10 crystals of the CsCl type with their density and lattice parameter a, calculated with PBE in VASP.

| crystal | density (g/cm³) | a (Å) |
|---|---|---|
| TmAu | 13.0 | 3.606 |
| TmHg | 11.7 | 3.747 |
| RuMo | 10.9 | 3.112 |
| HgTe | 9.9 | 3.807 |
| TmCd | 8.7 | 3.779 |
| InCd | 7.3 | 3.728 |
| AgI | 6.8 | 3.853 |
| LaZn | 6.4 | 3.763 |
| MgCd | 5.2 | 3.510 |
| AlIn | 5.2 | 3.558 |

Lattice parameter a and density show no clear relation in this table. Despite close lattice parameter a values of 3.747 Å and 3.763 Å, TmHg and LaZn differ clearly in density: 11.7 g/cm³ and 6.4 g/cm³.